### Data on crystals that contain manganese: density of states near the Fermi level, maximum atomic spin moment and degree of spin polarisation near the Fermi level

For 11 crystals that contain manganese, the density of states near the Fermi level, maximum atomic spin moment and degree of spin polarisation near the Fermi level given here were obtained from PBEsol calculations carried out with FLEUR. The crystal structures used here had been relaxed beforehand with PBE. The mean atomic mass is fixed by the formula of each crystal and is therefore not a calculated quantity.

```
crystal                mean atomic mass (u)  DOS within 0.2 eV of the Fermi level (states/eV per atom)  max. spin moment of an atom (μB)  degree of spin polarisation (%)
CaMnBi2 (P4/nmm)                      128.2                                                      0.675                              3.74                            18.36
TaMnP (P4/nmm)                         89.0                                                      0.548                              1.59                             1.03
MnCd2Cu (P4/mmm)                       85.8                                                      0.626                              3.80                            50.85
MnNiSb (half-Heusler)                  78.5                                                      0.255                              3.65                            94.91
Ti3Mn3Sn2 (P-6m2)                      68.2                                                      1.155                              1.97                            16.80
ScMn5Sn2C2 (I4/mmm)                    58.1                                                      1.053                              2.84                            14.80
MnNi4 (I4/mmm)                         57.9                                                      1.532                              2.98                            48.67
MnFe2Co2 (Fmmm)                        56.9                                                      1.399                              2.34                            16.77
Mn3CoSi4 (R3)                          42.0                                                      0.706                              0.55                            12.82
Mn2NCl (R-3m)                          39.8                                                      0.624                              2.57                             3.56
MgMn2Al4Ni (Pmmm)                      37.6                                                      0.488                              2.49                             1.94
```

Of all the crystals in the table, MnCd2Cu shows the largest maximum atomic spin moment (3.80 μB) and Mn3CoSi4 the smallest (0.55 μB). There is a general tendency for the degree of spin polarisation near the Fermi level to be higher in crystals whose maximum atomic spin moment is larger. The tendency does not hold for every pair. Mn2NCl has the larger maximum atomic spin moment (2.57 μB against 1.97 μB for Ti3Mn3Sn2), yet its degree of spin polarisation near the Fermi level of 3.56 % is lower than that of Ti3Mn3Sn2, at 16.80 %.